## Calculated maximum zone-centre phonon frequency without LO shift, formation energy, effective electron mass and minimum optical phonon frequency across crystals of two elements

The table lists the maximum zone-centre phonon frequency without LO shift, formation energy, effective electron mass and minimum optical phonon frequency of 9 crystals of two elements, which we calculate with PBEsol in VASP 6.6.1.

```
crystal  structure  max. phonon at Γ, no LO shift (cm⁻¹)  formation energy (eV/atom)  electron mass (mₑ)  min. optical phonon at Γ (cm⁻¹)
NaN3          R-3m                                2250.7                       −0.19               1.480                            126.6
CsN3        P4/mmm                                2172.5                       −0.25               0.542                             94.7
SiO2          Imma                                1237.3                       −2.88               0.618                            −61.6
SiO2         Fd-3m                                1189.2                       −2.87               0.588                            −85.8
SiO2        P6_422                                1179.5                       −2.88               0.520                            −66.8
BeO       P4_2/mnm                                 967.0                       −2.83               0.576                            181.3
SnO2          C2/c                                 841.1                       −1.44               0.283                           −107.2
InF3     ReO3 type                                 541.8                       −2.49               0.401                            101.8
In2Te5        I4/m                                 187.1                       −0.20               0.298                             39.4
```

A larger effective electron mass tends to go with a higher maximum zone-centre phonon frequency without LO shift in this set. An exception is SiO2 (Fd-3m), whose effective electron mass of 0.588 mₑ is larger than that of CsN3 (0.542 mₑ), while its maximum zone-centre phonon frequency without LO shift, 1189.2 cm⁻¹, is lower than that of CsN3, 2172.5 cm⁻¹. The effective electron mass reaches its maximum for NaN3 (1.480 mₑ) and its minimum for SnO2 (0.283 mₑ). The phonon table uses negative numbers for imaginary frequencies. Each of these signals that the structure, as given, is not stable in this form.